The table below lists the effective electron mass and electronic permittivity of 7 crystals of space group Amm2 that contain oxygen, all calculated with PBE in VASP.

| crystal | electron mass (mₑ) | electronic relative permittivity |
|---|---|---|
| Mg2ZnCdO4 | 0.3 | 3.825 |
| ZrTiPb2O6 | 1.0 | 6.142 |
| Ba2TiSnO6 | 0.4 | 5.010 |
| TaSbO5 | 0.5 | 4.769 |
| RbTaO3 | 0.5 | 5.122 |
| CaTiO3 | 0.8 | 5.551 |
| BaSrZr2O6 | 0.5 | 4.723 |

The largest effective electron mass in the table was found for ZrTiPb2O6 (1.0 mₑ), the smallest effective electron mass for Mg2ZnCdO4 (0.3 mₑ). A larger effective electron mass tended to go with a higher electronic permittivity in this set. Against this tendency, BaSrZr2O6 had a larger effective electron mass than Ba2TiSnO6 (0.5 mₑ against 0.4 mₑ) but an electronic permittivity that was lower (4.723 against 5.010). A mean effective electron mass of 0.7 mₑ was found for the 3 crystals that contain titanium, and one of 0.5 mₑ for all others.